Calculations with PBE+D3(BJ) in VASP provided the layer spacing and minimum direct gap of the 13 sheets that contain platinum listed here.

| crystal | form | layer spacing (Å) | minimum direct gap (eV) |
|---|---|---|---|
| Pt2Sn2SeS7 | 2 layers | 5.5308 | 1.35 |
| Zr2PtSnS8 | 2 layers | 5.6514 | 1.15 |
| PtAsBr | 2 layers | 6.0089 | 1.28 |
| PtTeSe | turned 180°, Te over Se | 6.4306 | 0.65 |
| Pt3SnSe6S2 | 2 layers | 5.2951 | 0.89 |
| Pt3SnS8 | 2 layers | 5.0656 | 1.25 |
| PtPBr | 2 layers | 6.0363 | 1.67 |
| PtSiTeSe2S | 2 layers | 5.6126 | 0.84 |
| HfPtSe4 | 2 layers | 5.9624 | 0.65 |
| Pt5Se8S2 | 2 layers | 4.9789 | 0.37 |
| ZrPtSn2Se8 | 2 layers | 6.0114 | 0.44 |
| Pt2SnSe3S3 | 2 layers | 5.3843 | 1.10 |
| PtSe2 | parallel, Se over Se | 6.1774 | 1.01 |

The largest layer spacing belongs to PtTeSe (6.4306 Å). The smallest belongs to Pt5Se8S2 (4.9789 Å). For these crystals, the layer spacing and the minimum direct gap appear unrelated.